Crystals of three elements: c-axis product of resistivity and mean free path and density of states near the Fermi level

For 6 crystals of three elements, the table gives the c-axis product of resistivity and mean free path and density of states near the Fermi level as calculated with r2SCAN in VASP 6.6.1.

| crystal | c-axis product of resistivity and mean free path (×10⁻¹⁶ Ω m²) | DOS within 0.2 eV of the Fermi level (states/eV per atom) |
|---|---|---|
| Sc2ZnGa (P4/mmm) | 14.537 | 0.6 |
| Sc2GaC2 (I4/mmm) | 15.663 | 0.4 |
| HfWC2 (P-6m2) | 7.245 | 0.3 |
| Zn2CuAg (P4/mmm) | 9.078 | 0.2 |
| NbAlC (R3m) | 28.220 | 0.2 |
| Zn2CdCu (P4/mmm) | 12.444 | 0.2 |

The c-axis product of resistivity and mean free path says little about the density of states near the Fermi level in this set of crystals. NbAlC has the largest c-axis product of resistivity and mean free path in the table, 28.220 ×10⁻¹⁶ Ω m², and HfWC2 the smallest c-axis product of resistivity and mean free path, 7.245 ×10⁻¹⁶ Ω m².